### Crystals of space group P-42m and their band gap, mean nearest-neighbour distance and formation energy

Listed here are 11 crystals of space group P-42m together with their band gap, mean nearest-neighbour distance and formation energy. The calculations used r2SCAN as implemented in VASP 6.6.1.

| crystal | band gap (eV) | mean nearest-neighbour distance (Å) | formation energy (eV/atom) |
|---|---|---|---|
| Si6SnPb | 0.00 | 2.447 | 0.21 |
| Cu3AsSe2S2 | 0.00 | 2.316 | -0.23 |
| In4SbAsP2 | 0.17 | 2.623 | -0.31 |
| Ga4SbAsP2 | 0.62 | 2.431 | -0.37 |
| Ag2HgI4 | 1.40 | 2.841 | -0.47 |
| Al4SbAsP2 | 0.89 | 2.441 | -0.54 |
| LiMgPdSn | 0.00 | 2.775 | -0.55 |
| Sc2GaInN4 | 1.96 | 2.040 | -1.08 |
| YAl2GaN4 | 2.29 | 1.971 | -1.25 |
| CaZnCd2O4 | 1.21 | 2.077 | -1.74 |
| ZrTi3O8 | 2.84 | 1.908 | -3.37 |

The formation energy is highest for Si6SnPb and lowest for ZrTi3O8, at 0.21 eV/atom and -3.37 eV/atom respectively. On the whole, formation energy runs against band gap: where the band gap is larger, the formation energy tends to be lower. Ga4SbAsP2 and LiMgPdSn go against this: Ga4SbAsP2 has the larger band gap of the two (0.62 eV against 0.00 eV), yet its formation energy is higher, -0.37 eV/atom against -0.55 eV/atom. Calculations of this kind do not show whether all of these crystals can be made, and some exist only on paper.